### Computed defect formation energy and maximum shift of a host atom for a set of gallium interstitials

The table lists the defect formation energy and maximum shift of a host atom of 10 gallium interstitials. All values were calculated with PET-OMat-S+D3(BJ) in UPET.

| crystal | crystal structure | defect | defect formation energy (eV) | max. shift of a host atom (Å) |
|---|---|---|---|---|
| GaAlP2 | P3m1 | Ga interstitial, cell of 37 atoms | 2.132 | 0.11 |
| Al5GaSb4P2 | Cm | Ga interstitial, cell of 37 atoms | 1.052 | 0.12 |
| GaAs | zinc blende | Ga interstitial, cell of 33 atoms | 3.287 | 0.17 |
| GaIn4P5 | R3m | Ga interstitial, cell of 31 atoms | 1.991 | 0.09 |
| AlGa2InO6 | R3 | Ga interstitial, cell of 41 atoms | 5.910 | 1.38 |
| GaIn3Te2Se2 | P3m1 | Ga interstitial, cell of 33 atoms | 0.688 | 0.21 |
| GaInN2 | Cm | Ga interstitial, cell of 37 atoms | 4.947 | 0.24 |
| Ga2TeS | P-6m2 | Ga interstitial, +1.5% biaxial strain in the (0001) plane, cell of 33 atoms | 0.760 | 0.27 |
| Ga2CS | Cm | Ga interstitial, +3.6% biaxial strain in the (10-10) plane, cell of 33 atoms | 2.197 | 0.21 |
| GaInSeS | P-6m2 | Ga interstitial, cell of 33 atoms | 0.937 | 0.23 |

Across the table, the maximum shift of a host atom is largest for the Ga interstitial in AlGa2InO6 and smallest for the Ga interstitial in GaIn4P5. The two values are 1.38 Å and 0.09 Å. The defect formation energy and the maximum shift of a host atom do not appear to be related in any clear way in these data. Defects here are uncharged. The pure elements serve as the reservoir for atoms added or removed.